The table lists surface energy and mean nearest-neighbour distance for 20 films with (010) faces that contain molybdenum. All values were calculated with EAM in LAMMPS.

```
crystal       crystal structure    film  surface energy (J/m²)  mean nearest-neighbour distance (Å)
FeMo(010)                  Cmme   4.2 Å                   1.77                                2.533
WMo2(010)                  C2/m   4.4 Å                   2.31                                2.681
Pt2Mo(010)                 Immm   5.9 Å                   2.16                                2.687
W3Mo(010)                P2_1/m   4.4 Å                   2.45                                2.692
AgMo4(010)                 Fmmm   4.4 Å                   1.81                                2.698
TiMo4(010)                 Fmmm   4.5 Å                   2.00                                2.708
WMo4(010)                  Fmmm   6.6 Å                   2.24                                2.710
WMo3(010)                  Immm   8.9 Å                   2.28                                2.711
W2Mo3(010)                 Fmmm   6.7 Å                   2.32                                2.713
W2Mo(010)                  Fmmm   6.7 Å                   2.43                                2.715
WMo(010)                   Cmmm  11.2 Å                   2.38                                2.716
W3Mo2(010)                 Fmmm   8.9 Å                   2.40                                2.716
TaMo4(010)                 Fmmm   6.7 Å                   2.14                                2.722
AlMo3(010)                 Immm   8.8 Å                   1.67                                2.725
TiMo2(010)                 Fmmm   4.6 Å                   1.90                                2.725
TaW2Mo(010)                Cmm2  11.3 Å                   2.33                                2.735
TaWMo(010)                 Amm2   6.8 Å                   2.25                                2.737
Ta2W3Mo(010)               Cmm2   9.1 Å                   2.28                                2.741
Ta2W2Mo(010)               Fmm2   6.8 Å                   2.24                                2.747
ZrTaMo(010)                Cmmm  20.8 Å                   1.78                                2.804
```

The mean nearest-neighbour distance spans from 2.533 Å for FeMo(010) to 2.804 Å for ZrTaMo(010). There is no clear pattern between the mean nearest-neighbour distance and the surface energy in this data. AlMo3(010) and TaW2Mo(010) match closely in mean nearest-neighbour distance (2.725 Å, 2.735 Å). They part clearly in surface energy (1.67 J/m², 2.33 J/m²).